For 13 point defects in crystals that contain silicon I calculated the maximum gap near the Fermi level and defect formation energy with PBEsol, using VASP. The results are in the table.

| crystal | crystal structure | defect | max. gap near the Fermi level (eV) | defect formation energy (eV) |
|---|---|---|---|---|
| SiO2 | Ima2 | O vacancy (site 3 of 3), cell of 47 atoms | 5.26 | 5.290 |
| Mg2SiO4 | spinel | Mg vacancy, cell of 27 atoms | 4.58 | 8.347 |
| SiGeO4 | C222_1 | Li interstitial, cell of 25 atoms | 3.88 | -0.387 |
| Zr2HfSiO8 | I-4 | Zr vacancy (4-fold site), cell of 23 atoms | 3.66 | 16.394 |
| SiGeN2O | P2_1 | O vacancy, cell of 29 atoms | 3.60 | 4.363 |
| HfSiO4 | I4_1/amd | O vacancy, cell of 35 atoms | 3.11 | 5.838 |
| Al2Ga2SiO8 | C2/m | O vacancy (next to 2 Al and 1 Si), cell of 25 atoms | 1.62 | 6.655 |
| SiC | wurtzite | Si vacancy, cell of 47 atoms | 1.39 | 7.733 |
| Si3Ge2SnN8 | Pm | N vacancy (site 1 of 8), cell of 27 atoms | 1.00 | 3.628 |
| Si3Ge4 | R3m | Ge-on-Si antisite (site 6 of 6), cell of 42 atoms | 0.43 | 0.011 |
| Si | diamond | Si interstitial, cell of 33 atoms | 0.43 | 3.323 |
| SiGe3Sn2N8 | Pm | Ge vacancy (site 3 of 3), cell of 27 atoms | 0.22 | 9.192 |
| SiGe | Cm | Cu interstitial, cell of 31 atoms | 0.20 | 1.442 |

I get the highest defect formation energy for the Zr vacancy in Zr2HfSiO8, at 16.394 eV, and the lowest defect formation energy for the Li interstitial in SiGeO4, at -0.387 eV. Set side by side, the defect formation energies and maximum gaps near the Fermi level of these crystals show no clear pattern. Averaged over the 6 crystals that contain germanium, the defect formation energy is 3.042 eV. For the rest it is 7.654 eV.

For these energies the defects are neutral, and atoms are added or removed by exchange with the pure elements.